### A look at minimum direct gaps in crystals that contain gallium

What follows are the calculated minimum direct gaps of 9 crystals that contain gallium. The method was PBE+D3, and the program was SIESTA 5.4.2. Before these calculations, the structures had already been relaxed with PBEsol. The mean atomic mass comes from the formula alone, not from the calculations.

| crystal | structure | mean atomic mass (u) | minimum direct gap (eV) |
|---|---|---|---|
| AlGaO3 | R3c | 29 | 4.00 |
| GaAlN2 | Pmn2_1 | 31 | 3.05 |
| AlGa2P3 | I-4m2 | 43 | 1.79 |
| Ga5InP6 | Cm | 54 | 1.54 |
| GaP | wurtzite | 50 | 1.42 |
| Ga2InP3 | I-4m2 | 58 | 1.39 |
| GaInN2 | P3m1 | 53 | 0.33 |
| Ga5SbAs4 | Cm | 77 | 0.24 |
| Ga5SbAs4 | Imm2 | 77 | 0.24 |

Among the crystals, 3 contain aluminium. Their mean minimum direct gap is 2.95 eV, compared with 0.86 eV for the others. As a rule, the mean atomic mass is lower where the minimum direct gap is larger. Compare Ga5InP6 with GaP. The minimum direct gap is 1.54 eV for Ga5InP6 and 1.42 eV for GaP. The mean atomic mass is 54 u for Ga5InP6 and 50 u for GaP. So Ga5InP6 has the larger minimum direct gap but the higher mean atomic mass.